We calculated the maximum atomic spin moments of 6 crystals of space group Pmmm with rSCAN. The calculations used Quantum ESPRESSO 7.5. The table gives the results. Before these calculations, all structures had been relaxed with PBEsol. Unlike the other columns, the mean atomic mass needs no calculation. The formula gives it.

| crystal | mean atomic mass (u) | max. spin moment of an atom (μB) |
|---|---|---|
| FeCoPt2 | 126 | 3.407 |
| Co2PdPt | 105 | 2.193 |
| Fe2PdPt | 103 | 3.334 |
| FeCoNi2 | 58 | 3.091 |
| Ta2NbCr3C6 | 57 | 2.337 |
| NbCr5C6 | 35 | 2.034 |

Maximum atomic spin moment and mean atomic mass mostly rise together. A larger maximum atomic spin moment usually comes with a higher mean atomic mass. An exception is FeCoNi2. Its maximum atomic spin moment of 3.091 μB is larger than the 2.193 μB of Co2PdPt. Its mean atomic mass of 58 u is lower than the 105 u of Co2PdPt.